Below are 9 point defects in crystals that contain silver. Their substitution energy and density of states near the Fermi level come from PBEsol calculations carried out in SIESTA 5.4.2.

| crystal | crystal structure | defect | substitution energy (eV) | DOS within 0.4 eV of the Fermi level (states/eV per atom) |
|---|---|---|---|---|
| Hf2AgSb3 | P-4m2 | Y-doped, cell of 24 atoms | -0.9 | 0.47 |
| AgW4 | I4/mmm | In-doped, cell of 25 atoms | -0.9 | 0.75 |
| La3Ag4Sn4 | Immm | Y-doped, cell of 33 atoms | 0.2 | 0.29 |
| Zr3Ag | P4/mmm | Cd-doped, −1% biaxial strain in the (001) plane, cell of 32 atoms | -0.6 | 1.18 |
| InAg5 | Pmm2 | Hg-doped, cell of 24 atoms | -0.4 | 0.27 |
| Ag5Pb2O6 | P-31m | Au-doped, cell of 26 atoms | 0.8 | 0.12 |
| Ag3As | P6_3cm | Ge-doped, cell of 24 atoms | -0.2 | 0.22 |
| AlAgTe2 | P3m1 | Hg-doped, cell of 36 atoms | -0.1 | 0.20 |
| Ag5Au | P-3m1 | Cd-doped, cell of 24 atoms | -0.4 | 0.25 |

Crystals with a higher substitution energy mostly have a lower density of states near the Fermi level. Y-doped La3Ag4Sn4 and Ge-doped Ag3As go against this tendency: Y-doped La3Ag4Sn4 has the higher substitution energy (0.2 eV against -0.2 eV), yet its density of states near the Fermi level, 0.29 states/eV per atom, is higher than that of Ge-doped Ag3As, 0.22 states/eV per atom.

The defects considered are neutral. Atoms removed or added are exchanged with the pure elements.